Data: density, formation energy, density of states near the Fermi level and mean nearest-neighbour distance of 6 crystals of three elements, each value calculated in VASP with PBE.

| crystal | density (g/cm³) | formation energy (eV/atom) | DOS within 0.2 eV of the Fermi level (states/eV per atom) | mean nearest-neighbour distance (Å) |
|---|---|---|---|---|
| Hf5TaC4 (P3m1) | 12.44 | −0.70 | 0.51 | 2.2298 |
| VFeRu2 (Heusler) | 9.59 | −0.08 | 0.86 | 2.5896 |
| NiPdGe (P-62m) | 9.54 | −0.42 | 0.32 | 2.4507 |
| Cu3Ag3Sn2 (Pmm2) | 9.10 | 0.06 | 0.29 | 2.7990 |
| Al2NiCu (P4/mmm) | 5.77 | −0.45 | 0.24 | 2.5253 |
| Zn2CuO3 (P3m1) | 5.50 | −1.07 | 0.53 | 1.9809 |

Crystals with a larger mean nearest-neighbour distance mostly have a higher formation energy as well. An exception: Al2NiCu, with a larger mean nearest-neighbour distance than NiPdGe (2.5253 Å against 2.4507 Å), has a formation energy of −0.45 eV/atom, which is lower than the −0.42 eV/atom of NiPdGe. The mean nearest-neighbour distance ranges from 1.9809 Å for Zn2CuO3 to 2.7990 Å for Cu3Ag3Sn2.